For 9 crystals that contain palladium, the volume per atom and density were calculated in VASP with PBE. The results are tabulated here. The mean atomic mass is not a calculated result. It follows from the formula.

| crystal | structure | mean atomic mass (u) | volume per atom (Å³) | density (g/cm³) |
|---|---|---|---|---|
| PdCl4 | C2 | 49.64 | 39.03 | 2.11 |
| K3Pd | Cu3Au type | 55.93 | 40.36 | 2.30 |
| K3Pd | I4/mmm | 55.93 | 38.81 | 2.39 |
| LiPdC4 | P4/mmm | 26.90 | 10.09 | 4.43 |
| Ga2PdS2 | Cmmm | 62.00 | 18.23 | 5.65 |
| NbPdSe3 | cubic perovskite | 87.25 | 22.48 | 6.45 |
| PdSb | rock salt | 114.09 | 21.41 | 8.85 |
| Cu3Pd | Cu3Au type | 74.26 | 12.89 | 9.57 |
| NiPdIrWMo | Cm | 127.42 | 14.67 | 14.42 |

Where the mean atomic mass is higher, the density is usually higher too. K3Pd (Cu3Au type) has a higher mean atomic mass than LiPdC4 (55.93 u against 26.90 u). Its density is nevertheless lower: 2.30 g/cm³ against 4.43 g/cm³. The heavier atoms of K3Pd (Cu3Au type) are outweighed by the room they take up, 40.36 Å³ per atom against 10.09 Å³ for LiPdC4. That is why K3Pd (Cu3Au type) is less dense.

As a rule PBE gives slightly larger volumes than experiment, hence slightly lower densities.